**Results for crystals that contain nickel: densities of states near the Fermi level**

Below you find the densities of states near the Fermi level for 9 crystals that contain nickel. The numbers are calculated values. We used r2SCAN+rVV10 in VASP. The geometry of each crystal was relaxed earlier, using PBEsol. No calculation is behind the mean atomic mass. You can read it off the formula.

```
crystal     structure  DOS within 0.2 eV of the Fermi level (states/eV per atom)  mean atomic mass (u)
Ni3Bi4           C2/m                                                      0.436                   145
Al4CoNiAg2       I4mm                                                      0.318                    55
NiAuSn6Bi2         C2                                                      0.424                   139
CoNiGe2        Pmn2_1                                                      0.321                    66
TiTaAl3Ni3        R3m                                                      0.280                    61
TiAl3Ni3W         R3m                                                      0.439                    61
TiNiSi2        Pmn2_1                                                      0.328                    41
Al4NiCu3           R3                                                      0.225                    45
Al2CoNi        Pmn2_1                                                      0.626                    43
```

The highest density of states near the Fermi level belongs to Al2CoNi (0.626 states/eV per atom). The lowest density of states near the Fermi level belongs to Al4NiCu3 (0.225 states/eV per atom). Knowing the density of states near the Fermi level of a crystal in this table does not tell you much about its mean atomic mass.